Results for crystals of space group P4mm that contain germanium: formation energy, minimum optical phonon frequency, density and lattice parameter a

This table holds the calculated formation energy, minimum optical phonon frequency, density and lattice parameter a of 11 crystals of space group P4mm that contain germanium. The calculations were done in MACE at the MACE-MPA-0 level.

<table>
<tr><th>crystal</th><th>formation energy (eV/atom)</th><th>min. optical phonon at Γ (cm⁻¹)</th><th>density (g/cm³)</th><th>a (Å)</th></tr>
<tr><td>PdRuSiGe</td><td>−0.36</td><td>−32.1</td><td>8.84</td><td>2.92</td></tr>
<tr><td>LiLaAg4Ge4</td><td>−0.16</td><td>−35.3</td><td>6.74</td><td>4.30</td></tr>
<tr><td>LiLaCu4Ge4</td><td>−0.28</td><td>42.5</td><td>6.45</td><td>4.19</td></tr>
<tr><td>ZrTiGe2O6</td><td>−2.33</td><td>−173.5</td><td>4.65</td><td>3.97</td></tr>
<tr><td>PtRuSiGe</td><td>−0.32</td><td>−31.3</td><td>11.35</td><td>2.91</td></tr>
<tr><td>LiLaZn4Ge4</td><td>−0.26</td><td>−30.3</td><td>5.88</td><td>4.31</td></tr>
<tr><td>NiPtSiGe</td><td>−0.36</td><td>64.5</td><td>10.47</td><td>3.36</td></tr>
<tr><td>Ti2Ge2TeO</td><td>−0.73</td><td>−291.7</td><td>6.42</td><td>3.42</td></tr>
<tr><td>FeNi3Ir3Ge</td><td>−0.07</td><td>94.2</td><td>14.10</td><td>3.81</td></tr>
<tr><td>TiIrRuGe</td><td>−0.54</td><td>90.0</td><td>11.92</td><td>3.13</td></tr>
<tr><td>Ti2W2SiGe</td><td>−0.40</td><td>120.7</td><td>9.86</td><td>3.69</td></tr>
</table>

Of all crystals here, Ti2Ge2TeO comes out with the lowest minimum optical phonon frequency, −291.7 cm⁻¹. At the other end is Ti2W2SiGe, with 120.7 cm⁻¹. Crystals with a higher minimum optical phonon frequency mostly have a higher density as well. An exception: LiLaZn4Ge4 has a minimum optical phonon frequency of −30.3 cm⁻¹ and LiLaAg4Ge4 one of −35.3 cm⁻¹, so the minimum optical phonon frequency of LiLaZn4Ge4 is higher. Even so, the density of LiLaZn4Ge4 (5.88 g/cm³) is lower than that of LiLaAg4Ge4 (6.74 g/cm³).

A negative number in the phonon table stands for an imaginary frequency. It tells us that the structure is not stable in this form. Keep in mind that calculations like these don't show whether all of these crystals can actually be made. Some of them exist only on paper.